Table of densities of states near the Fermi level for crystals of the Cu3Au type

For 14 crystals of the Cu3Au type, the densities of states near the Fermi level were calculated with PBEsol using FLEUR, and the results are collected in the table below. Note on the mean atomic mass: it follows from the composition and is not an output of the calculations.

```
crystal  DOS within 0.2 eV of the Fermi level (states/eV per atom)  mean atomic mass (u)
ScAl3                                                        0.316                 31.48
ZrAl3                                                        0.447                 43.04
Fe3Ni                                                        1.458                 56.56
Fe3Pd                                                        1.068                 68.49
Fe3Pt                                                        1.158                 90.65
FePd3                                                        0.849                 93.78
Cu3Pt                                                        0.445                 96.43
TaRu3                                                        1.093                121.04
Ag3Pt                                                        0.337                129.67
Ce3Sn                                                        3.018                134.77
LiAu3                                                        0.309                149.46
CrPt3                                                        1.177                159.31
CoPt3                                                        1.356                161.04
CaTl3                                                        0.544                163.30
```

In terms of density of states near the Fermi level, the extremes are Ce3Sn (3.018 states/eV per atom) and LiAu3 (0.309 states/eV per atom). The density of states near the Fermi level does not appear to follow the mean atomic mass in any consistent way here. In the series Fe3Ni 1.458 states/eV per atom, Fe3Pd 1.068 states/eV per atom, Fe3Pt 1.158 states/eV per atom, where only one element changes down a group, the density of states near the Fermi level does not change in a single direction.